The following 14 crystals of three elements were calculated with r2SCAN+D3(BJ) in VASP, and the table gives their refractive index at 193 nm, extinction coefficient at 589 nm, reflectance at 589 nm and extinction coefficient at 193 nm.

```
crystal   structure  refractive index at 193 nm  extinction coefficient at 589 nm  reflectance at 589 nm (%)  extinction coefficient at 193 nm
Bi2TeSe2       R-3m                         1.0                              2.94                         59                               1.4
Al7InAs8      P-3m1                         1.1                              2.90                         55                               3.0
AgAuS2         C2/m                         1.9                              2.31                         44                               2.0
SiSbTe3         R-3                         1.4                              1.86                         47                               2.1
Zr2PtS6       P-31m                         1.8                              1.47                         39                               1.7
Al7InP8       P-3m1                         1.3                              1.12                         47                               3.2
SiSbS3          R-3                         1.6                              0.45                         36                               1.4
Mg2ZnAs2       P3m1                         1.2                              0.18                         36                               2.7
NbInF8         Amm2                         2.2                              0.00                          6                               0.4
NbAlF8         Amm2                         2.1                              0.00                          5                               0.2
NbGaF8         Cmmm                         2.5                              0.00                          6                               0.6
ZnCN2          R-3m                         2.0                              0.00                         15                               1.4
ScNbF8         Amm2                         2.3                              0.00                          7                               0.3
CdCN2          R-3m                         2.0                              0.00                         13                               1.2
```

There is a tendency for the reflectance at 589 nm to be higher in crystals whose extinction coefficient at 589 nm is higher, with some exceptions. A counterexample is AgAuS2 against Al7InP8: its extinction coefficient at 589 nm is higher (2.31 against 1.12), but its reflectance at 589 nm of 44 % is lower than the 47 % of Al7InP8. The mean reflectance at 589 nm is 6 % over the 4 crystals that contain fluorine and 39 % over all other entries.